## Comparing crystals that contain magnesium by maximum zone-centre phonon frequency without LO shift and shear modulus

Here the calculated maximum zone-centre phonon frequency without LO shift and shear modulus are shown for 16 crystals that contain magnesium. The values come from SevenNet-l3i5 calculations carried out in SevenNet.

```
crystal,structure,"max. phonon at Γ, no LO shift (cm⁻¹)",shear modulus (GPa)
MgAu,CsCl type,190,9
MgZnCd2Te4,P3m1,232,12
Li4Mg2SnPb,R-3m,294,11
Mg5TeSe2S2,Imm2,333,18
MgZnNi,Imma,334,42
Mg7Te2Se2S3,Imm2,342,17
MgHgF4,Cmmm,467,17
Mg3Mn2Cd3O8,Pmm2,500,56
Mg5Zn2O7,I4/mmm,551,88
MgZn2CdO4,Amm2,551,27
Mg2Zn3O5,R3m,581,42
Mg3Zn4CdO8,Pm,584,37
Mg4ZrHfO8,C2/m,642,61
MgAl4SnO8,F-43m,696,30
Mg2SiGeN4,Pc,842,90
MgMn2B2,Cmmm,871,83
```

In this table, a higher maximum zone-centre phonon frequency without LO shift mostly goes along with a higher shear modulus. This does not hold for MgAl4SnO8 and Mg5Zn2O7. Although MgAl4SnO8 has the higher maximum zone-centre phonon frequency without LO shift of the two (696 cm⁻¹ against 551 cm⁻¹), its shear modulus is lower, at 30 GPa against 88 GPa.